Crystals of three elements: bulk modulus, maximum zone-centre phonon frequency without LO shift and shear modulus

I ran MACE-MPA-0 calculations in MACE 0.3.16 for 9 crystals of three elements. The table gives the resulting bulk modulus, maximum zone-centre phonon frequency without LO shift and shear modulus for each of them.

| crystal | structure | bulk modulus (GPa) | max. phonon at Γ, no LO shift (cm⁻¹) | shear modulus (GPa) |
|---|---|---|---|---|
| Hf2SiN4 | spinel | 259 | 790 | 149.2 |
| Ta4Al11Rh | C222 | 171 | 376 | 95.6 |
| Ti7NiSi8 | Cm | 139 | 414 | 64.1 |
| FeCo2Pd | P2_1/m | 160 | 222 | 45.2 |
| Ti2NbAl3 | P-3m1 | 123 | 328 | 42.9 |
| CoCuTe4 | P2_1/c | 64 | 210 | 39.0 |
| Si3Ge3Sn2 | Cm | 65 | 384 | 29.3 |
| Bi2SeO2 | I4/mmm | 88 | 417 | 18.1 |
| LuAlSe3 | C2/m | 48 | 322 | 13.3 |

No crystal in the table has a shear modulus above that of Hf2SiN4 (149.2 GPa) or below that of LuAlSe3 (13.3 GPa). I see a tendency for shear modulus and bulk modulus to go up together, with some exceptions. There are exceptions, such as CoCuTe4 and Bi2SeO2: CoCuTe4 has the higher shear modulus (39.0 GPa against 18.1 GPa), yet its bulk modulus is lower (64 GPa against 88 GPa). Averaged over the 3 crystals that contain silicon, the shear modulus is 80.9 GPa, against 42.4 GPa for the rest.